We calculated the density of states near the Fermi level and outward shift of the neighbours of 13 germanium vacancies with PBEsol, using GPAW 26.7.0. The values are collected below.

```
crystal,crystal structure,defect,DOS within 0.4 eV of the Fermi level (states/eV per atom),mean outward shift of neighbours (Å)
Si5Ge4Sn3C4,P3m1,"Ge vacancy (site 4 of 4), cell of 47 atoms",0.13,-0.36
Ge3C,P3m1,"Ge vacancy (site 2 of 6), cell of 31 atoms",0.17,-0.45
Ge7C,P-3m1,"Ge vacancy (site 5 of 7), cell of 47 atoms",0.18,-0.47
Si7Ge,R3,"Ge vacancy, cell of 31 atoms",0.19,-0.46
Si4Ge3C,Amm2,"Ge vacancy (site 2 of 2), cell of 31 atoms",0.19,-0.53
Si2Ge5Sn,P3m1,"Ge vacancy (next to 4 Si), cell of 31 atoms",0.20,-0.60
Ge3Sn,P6_3mc,"Ge vacancy (next to 1 Ge and 3 Sn), cell of 31 atoms",0.22,-0.40
Si2Ge5C,P3m1,"Ge vacancy (site 2 of 5), cell of 31 atoms",0.23,-0.45
Ge,Ia-3,"Ge vacancy, cell of 31 atoms",0.24,-0.44
CaGaGe,P6_3/mmc,"Ge vacancy, cell of 35 atoms",0.27,-0.32
W2MoSi3Ge3,Cm,"Ge vacancy (next to 2 Ge, 2 Mo, 3 Si and 3 W), cell of 26 atoms",0.35,-0.05
WMoSi3Ge,P4mm,"Ge vacancy, cell of 23 atoms",0.37,-0.05
In2GeTe4,–,"Ge vacancy, sheet, cell of 27 atoms",0.56,-0.06
```

There is a general tendency for the density of states near the Fermi level to be higher in crystals where the outward shift of the neighbours is larger. The Ge vacancy in Si5Ge4Sn3C4 goes against this tendency. Its outward shift of the neighbours is larger than that of the Ge vacancy in Si2Ge5Sn (-0.36 Å against -0.60 Å), yet its density of states near the Fermi level is lower (0.13 states/eV per atom against 0.20 states/eV per atom). The Ge vacancy in Ge3C and the Ge vacancy in Si4Ge3C form a further exception. The Ge vacancy in Ge3C's outward shift of the neighbours is larger, at -0.45 Å against -0.53 Å, and still its density of states near the Fermi level is lower: 0.17 states/eV per atom against 0.19 states/eV per atom for the Ge vacancy in Si4Ge3C. Among the 5 crystals that contain carbon, the density of states near the Fermi level averages 0.18 states/eV per atom. The other crystals average 0.30 states/eV per atom.